Point defects in crystals that contain lithium: maximum shift of a host atom, defect formation energy, density of states near the Fermi level and outward shift of the neighbours

This table holds the maximum shift of a host atom, defect formation energy, density of states near the Fermi level and outward shift of the neighbours of 10 point defects in crystals that contain lithium. The numbers come from r2SCAN calculations run in the unnamed code.

| crystal | crystal structure | defect | max. shift of a host atom (Å) | defect formation energy (eV) | DOS within 0.4 eV of the Fermi level (states/eV per atom) | mean outward shift of neighbours (Å) |
|---|---|---|---|---|---|---|
| LiAlNi4Se8 | F-43m | Se vacancy (next to 1 Al and 3 Ni), cell of 27 atoms | 1.749 | 1.5 | 0.61 | 0.58 |
| LiAlSi | P4/nmm | Li-on-Si antisite, cell of 24 atoms | 0.411 | 1.0 | 0.19 | 0.12 |
| LiLaIn6 | P4/mmm | La-on-Li antisite, cell of 32 atoms | 0.127 | -1.3 | 0.46 | 0.11 |
| LiSc2Co | Heusler | Sc-on-Li antisite, cell of 32 atoms | 0.097 | 0.7 | 0.64 | 0.10 |
| Li7Pb2 | Cmmm | Li-on-Pb antisite (next to 13 Li and 1 Pb), cell of 36 atoms | 0.129 | 1.9 | 0.21 | 0.07 |
| LiRh2Si2 | P4/mbm | Li-on-Si antisite, cell of 30 atoms | 0.202 | -0.2 | 0.23 | 0.01 |
| Li2Mg | Cmcm | Li-on-Mg antisite, cell of 36 atoms | 0.066 | 0.0 | 0.45 | 0.00 |
| LiFeP | P4/nmm | Fe vacancy, cell of 23 atoms | 0.058 | 1.0 | 0.42 | 0.00 |
| Li7Mg | P-6m2 | Li vacancy (site 3 of 3), cell of 47 atoms | 0.096 | 0.8 | 0.42 | -0.04 |
| LiNi2P2 | I4/mmm | Ni vacancy, cell of 24 atoms | 0.071 | 1.3 | 0.50 | -0.04 |

- Compare the outward shift of the neighbours and maximum shift of a host atom columns. Mostly, where the outward shift of the neighbours is larger, the maximum shift of a host atom is larger too.
- Compare the La-on-Li antisite in LiLaIn6 (outward shift of the neighbours 0.11 Å, maximum shift of a host atom 0.127 Å) with the Li-on-Si antisite in LiRh2Si2 (outward shift of the neighbours 0.01 Å, maximum shift of a host atom 0.202 Å). The La-on-Li antisite in LiLaIn6 has the larger outward shift of the neighbours, yet the smaller maximum shift of a host atom.
- The Fe vacancy in LiFeP has the smallest maximum shift of a host atom of all entries. The Se vacancy in LiAlNi4Se8 has the largest maximum shift of a host atom.

Defect energies here refer to the pure elements as the source and sink of atoms. The defects are neutral.